Calculated shear modulus and transverse speed of sound for crystals of space group P4/mmm that contain sulfur

For 16 crystals of space group P4/mmm that contain sulfur we calculated the shear modulus and transverse speed of sound with PET-OMat-S, using UPET 0.3.1, and the results are collected in the table below. Calculations of this kind leave open whether every crystal here can be made, and some of them exist only on paper.

```
crystal     shear modulus (GPa)  transverse speed of sound (km/s)
GaCuS2                     40.9                              2.83
GePb3S4                    27.2                              2.02
Cd3SnTe2S2                 21.9                              1.89
Ge2TeS                     30.4                              2.40
Sn2TeS                     20.6                              1.91
Sn3PbSe2S2                 23.4                              1.97
ScMnS2                     43.1                              3.32
MgPbS2                     34.5                              2.55
Hg4Te2SeS                  18.1                              1.40
ZnSnSeS                    28.3                              2.26
Al2TeS                     26.5                              2.55
Pb2TeS                     22.7                              1.73
Ge2SeS                     34.3                              2.64
Cd2TeS                     25.7                              2.01
Pb2SeS                     24.5                              1.79
BePbS2                     32.8                              2.44
```

The shear modulus and the transverse speed of sound broadly rise together: a higher shear modulus usually comes with a higher transverse speed of sound. A counterexample is Ge2TeS, whose shear modulus (30.4 GPa) is higher than that of Al2TeS (26.5 GPa) but whose transverse speed of sound (2.40 km/s) is lower than the value for Al2TeS (2.55 km/s). ScMnS2 stands out with the highest transverse speed of sound, 3.32 km/s, whereas the lowest value, 1.40 km/s, is found for Hg4Te2SeS.